For this screening we calculated the median optical transition energy, refractive index at 589 nm and band gap of 11 crystals of space group I-42d using HSE06 as implemented in VASP, and the results are collected in the table.

| crystal | median optical transition energy (eV) | refractive index at 589 nm | band gap (eV) |
|---|---|---|---|
| Zn2SiO4 | 13.3 | 1.679 | 4.69 |
| Zn2GeO4 | 12.2 | 1.757 | 3.86 |
| ScAgS2 | 6.2 | 2.400 | 2.87 |
| AlAgSe2 | 6.6 | 2.500 | 2.32 |
| ScCuS2 | 6.1 | 2.631 | 2.27 |
| InAgSe2 | 5.5 | 2.701 | 0.98 |
| CuBSe2 | 6.3 | 2.848 | 2.41 |
| MgSiP2 | 5.6 | 2.912 | 2.00 |
| BeGeP2 | 5.7 | 3.153 | 1.64 |
| MgSiAs2 | 5.1 | 3.174 | 1.84 |
| MgPbP2 | 4.1 | 3.937 | 1.15 |

As a rule, though not without exceptions, a crystal with a larger band gap in this table also has a higher median optical transition energy. Compare ScAgS2 with AlAgSe2: the band gap is larger for ScAgS2 (2.87 eV against 2.32 eV), while the median optical transition energy is lower (6.2 eV against 6.6 eV).